## Mean nearest-neighbour distance and formation energy computed for a set of crystals of space group Pa-3

Below are calculated mean nearest-neighbour distance and formation energy for 17 crystals of space group Pa-3. The method throughout is PBE, and the code is Quantum ESPRESSO. The mean atomic mass is not a calculated result. It follows directly from the formula.

| crystal | mean nearest-neighbour distance (Å) | formation energy (eV/atom) | mean atomic mass (u) |
|---|---|---|---|
| HgSe2 | 2.553 | -0.01 | 120 |
| AuSb2 | 2.815 | -0.07 | 147 |
| CuS2 | 2.180 | -0.11 | 43 |
| PtBi2 | 2.819 | -0.22 | 204 |
| PdSe2 | 2.498 | -0.25 | 88 |
| CoSe2 | 2.410 | -0.26 | 72 |
| ZnSe2 | 2.488 | -0.32 | 74 |
| PdSb2 | 2.718 | -0.33 | 117 |
| CdSe2 | 2.549 | -0.33 | 90 |
| RhSe2 | 2.526 | -0.40 | 87 |
| PtSb2 | 2.716 | -0.46 | 146 |
| FeS2 | 2.215 | -0.52 | 40 |
| RuS2 | 2.266 | -0.57 | 55 |
| SnO2 | 2.111 | -1.51 | 50 |
| MgO2 | 1.708 | -1.68 | 19 |
| HfS2O6 | 1.612 | -1.92 | 38 |
| MgF2 | 2.048 | -3.46 | 21 |

The formation energy ranges from -3.46 eV/atom for MgF2 up to -0.01 eV/atom for HgSe2. On the whole, the mean atomic mass goes up as the formation energy goes up. Expect some exceptions.

For CuS2 and PtSb2 the rule breaks down. The formation energy is -0.11 eV/atom for CuS2 and -0.46 eV/atom for PtSb2, while the mean atomic mass is 43 u for CuS2 and 146 u for PtSb2, so the mean atomic mass of CuS2 is lower. For the 3 entries that contain oxygen, the mean formation energy comes to -1.70 eV/atom. For all other entries it is -0.52 eV/atom. Do not expect a clean trend down the group here: in ZnSe2 -0.32 eV/atom, CdSe2 -0.33 eV/atom, HgSe2 -0.01 eV/atom the formation energy neither rises nor falls throughout.